What follows is a table of 15 films with (10-10) faces with their surface energy and work function, each value calculated with PBEsol in VASP.

```
crystal	crystal structure	film	surface energy (J/m²)	work function (eV)
Ag2F(10-10)	CdI2 type	5.1 Å	0.6	6.0
Ru(10-10)	hcp	7.0 Å	3.4	4.9
WP(10-10)	wurtzite	5.2 Å	1.3	4.9
NiRu(10-10)	R-3m	5.2 Å	2.9	4.8
ZnCu5(10-10)	P-3m1	8.8 Å	1.6	4.5
TaN(10-10)	P-62m	7.5 Å	3.0	4.4
Cu5W(10-10)	P6_322	11.6 Å	2.4	4.3
Nb6C5N(10-10)	P-31m	4.6 Å	3.6	4.2
HfTiN2(10-10)	P-3m1	10.5 Å	1.9	4.1
ZrTaN2(10-10)	P-3m1	10.4 Å	1.9	4.1
SbTe(10-10)	P-3m1	8.7 Å	0.5	4.0
HfAlNi(10-10)	P-62m	5.9 Å	2.5	4.0
MgAg(10-10)	R-3m	3.5 Å	0.9	3.8
Hf2TiC3(10-10)	P-3m1	5.5 Å	4.1	3.8
Nb2C(10-10)	CdI2 type	13.5 Å	3.4	3.3
```

The surface energy ranges from 0.5 J/m² for SbTe(10-10) up to 4.1 J/m² for Hf2TiC3(10-10). In this set of crystals, knowing the work function tells you little about the surface energy. The 3 crystals that contain carbon have a mean surface energy of 3.7 J/m², while the others average 1.9 J/m².